### A comparison of elastic constant C44, maximum zone-centre phonon frequency without LO shift and elastic constant C11 across crystals of space group P4/mmm that contain rhodium

Listed below are 18 crystals of space group P4/mmm that contain rhodium, each with its elastic constant C44, maximum zone-centre phonon frequency without LO shift and elastic constant C11, all calculated with PET-OMAD-S as implemented in UPET 0.3.1.

| crystal | C44 (GPa) | max. phonon at Γ, no LO shift (cm⁻¹) | C11 (GPa) |
|---|---|---|---|
| RhRe | 213.18 | 138.85 | 640.72 |
| NbRhIr2 | 209.22 | 195.72 | 454.88 |
| TaRh2Ir | 206.72 | 217.75 | 449.71 |
| TaCo2Rh | 182.73 | 252.60 | 383.33 |
| TaNbRh6 | 182.65 | 226.33 | 481.12 |
| NbCo2Rh | 175.08 | 239.84 | 363.61 |
| AlRh2Mo | 158.66 | 341.34 | 416.96 |
| AlRh2W | 156.87 | 336.36 | 433.94 |
| AlCuRh2 | 122.80 | 310.86 | 338.94 |
| Al2RhIr | 121.58 | 409.68 | 328.78 |
| Al2NiRh | 112.36 | 387.91 | 245.11 |
| NbAlRh2 | 111.93 | 329.55 | 338.13 |
| Al2CuRh | 103.87 | 363.49 | 211.74 |
| Al2PtRh | 97.46 | 384.29 | 185.62 |
| TaRh | 95.72 | 193.19 | 379.66 |
| NbRh | 95.50 | 211.12 | 353.05 |
| Ti2Al2RhRu3 | 93.38 | 387.93 | 342.77 |
| Al4CuRh | 49.50 | 384.87 | 191.60 |

At the extremes of the table are Al2RhIr, whose maximum zone-centre phonon frequency without LO shift of 409.68 cm⁻¹ is the highest maximum zone-centre phonon frequency without LO shift listed, and RhRe, whose maximum zone-centre phonon frequency without LO shift of 138.85 cm⁻¹ is the lowest maximum zone-centre phonon frequency without LO shift. As a rule, though with some exceptions, the crystals with a higher elastic constant C11 are those with a lower maximum zone-centre phonon frequency without LO shift. AlRh2W departs from this tendency. Its elastic constant C11 is higher than that of NbRh (433.94 GPa against 353.05 GPa), yet its maximum zone-centre phonon frequency without LO shift is higher (336.36 cm⁻¹ against 211.12 cm⁻¹).